### Electron affinity and minimum direct gap calculated for films that contain arsenic

Using CP2K with LDA, we computed the electron affinity and minimum direct gap of 9 films that contain arsenic, and the table reports the results. The calculations start from structures that had been relaxed with PBEsol.

| crystal | crystal structure | film | electron affinity (eV) | minimum direct gap (eV) |
|---|---|---|---|---|
| Ga2In2SbAs3(11-20) | R3m | 10.6 Å | 4.293 | 0.59 |
| AlGa3As2P2(11-20) | R3m | 9.8 Å | 4.523 | 1.17 |
| AlGa2As2P(11-20) | P3m1 | 4.0 Å | 3.837 | 1.88 |
| Ga4InAs2P3(010) | Cm | 5.9 Å | 5.021 | 0.73 |
| Al2Ga3Sb4As(010) | Cm | 8.6 Å | 4.180 | 0.93 |
| GaIn2As2P(11-20) | P3m1 | 4.2 Å | 3.784 | 1.76 |
| Ga2AsP(001) | C2/m | 6.7 Å | 4.517 | 0.60 |
| Ga4InAs5(11-20) | R3m | 4.1 Å | 3.775 | 1.71 |
| AlGaAsN(11-20) | P3m1 | 7.0 Å | 4.070 | 0.90 |

In general, the minimum direct gap is smaller where the electron affinity is larger, with some exceptions. Compared with Ga2In2SbAs3(11-20), AlGa3As2P2(11-20) has a larger electron affinity (4.523 eV versus 4.293 eV) but a minimum direct gap that is larger (1.17 eV versus 0.59 eV), contrary to the general tendency. The electron affinity hardly distinguishes AlGa3As2P2(11-20) from Ga2AsP(001), with 4.523 eV and 4.517 eV. Their minimum direct gaps, however, are 1.17 eV and 0.60 eV.